Band gap and net spin moment per atom in crystals that contain boron, calculated values

Below are 6 crystals that contain boron. The columns give their band gap and net spin moment per atom. These values come from SCAN calculations in VASP 6.6.1. Before these calculations, the structures had been relaxed with r2SCAN. The column for mean atomic mass needs no calculation. It follows directly from the formula.

| crystal | structure | band gap (eV) | mean atomic mass (u) | net moment per atom (μB) |
|---|---|---|---|---|
| Fe3B | Pnma | 0.00 | 45 | 1.774 |
| FeCoNi6B4 | Amm2 | 0.00 | 43 | 0.383 |
| SrTi2B2O7 | R32 | 0.41 | 26 | 0.167 |
| MnB2 | P6/mmm | 0.00 | 26 | 0.000 |
| CrBO3 | R-3c | 2.70 | 22 | 0.600 |
| VBO3 | R-3c | 0.59 | 22 | 0.400 |

The mean atomic mass mostly falls as the band gap grows. A few crystals may break this pattern. The mean band gap is 1.23 eV for the 3 crystals that contain oxygen. It is 0.00 eV for the others.